The table below lists the calculated volume per atom, Fermi velocity and lattice parameter c of 9 crystals with the hcp structure. All values were obtained with PBE in the unnamed plane-wave code.

```
crystal  volume per atom (Å³)  mean Fermi velocity (×10⁵ m/s)  c (Å)
Pt                     15.754                           3.641   4.77
Zr                     23.396                           2.872   5.18
Fe                     10.200                           3.598   3.89
Bi                     31.698                          11.116   6.03
Cr                     11.914                           3.149   4.46
Ti                     17.395                           2.715   4.65
Ru                     13.763                           6.702   4.30
Au                     18.021                          12.387   4.85
Os                     14.272                           7.735   4.35
```

Among these crystals, Bi has the largest volume per atom at 31.698 Å³, while Fe has the smallest at 10.200 Å³. In general, the volume per atom is larger where the lattice parameter c is larger, although the trend is not strict. Compare Pt with Ti. The lattice parameter c is larger for Pt (4.77 Å against 4.65 Å), but the volume per atom of Pt is smaller (15.754 Å³ against 17.395 Å³).